## Calculated mean nearest-neighbour distance, formation energy and density for crystals that contain arsenic

Calculations with PET-MAD-S 1.6 in UPET were carried out for 16 crystals that contain arsenic, and the resulting mean nearest-neighbour distance, formation energy and density are collected in the table.

```
crystal	structure	mean nearest-neighbour distance (Å)	formation energy (eV/atom)	density (g/cm³)
Hg2AsI	R-3m	2.9247	-0.0177	9.0
In4SbAs2N	Pm	2.4317	-0.1308	6.0
Cd2As3I	C2/c	2.6029	-0.3355	5.9
In3Sb2As	I-4m2	2.7479	-0.2668	5.6
Ga3Sb3As2N4	P3m1	2.1979	0.2808	5.6
In6As5P	Cm	2.6138	-0.3765	5.4
Al2GaIn5Sb2As6	Pm	2.5765	-0.3519	5.2
Ga4SbAs2P	P3m1	2.4473	-0.3612	5.1
In2AsP	P2_1/m	2.4590	-0.2577	5.1
AlIn5SbAs3P2	P1	2.5339	-0.3691	5.1
Al2Ga3InAs6	Cm	2.4655	-0.4683	4.8
Al2Ga3As5	Imm2	2.4552	-0.5109	4.6
GaAlAs2	Cc	2.4552	-0.5167	4.5
Al3GaSbAs3	R3m	2.4978	-0.4617	4.2
Al2SbAs	P3m1	2.5257	-0.3871	4.0
Al3Ga2As3P2	R3m	2.4051	-0.5773	3.9
```

Where a crystal has a higher density than another, its formation energy is in most cases higher as well. An exception is found for In6As5P and In2AsP: In6As5P has the higher density of the two (5.4 g/cm³ against 5.1 g/cm³), yet its formation energy is lower (-0.3765 eV/atom against -0.2577 eV/atom).

A further exception is found for Al2Ga3As5 and Al2SbAs: Al2Ga3As5 has the higher density of the two (4.6 g/cm³ against 4.0 g/cm³), yet its formation energy is lower (-0.5109 eV/atom against -0.3871 eV/atom). Of all entries, Hg2AsI has the highest density, at 9.0 g/cm³, while Al3Ga2As3P2 has the lowest density, at 3.9 g/cm³.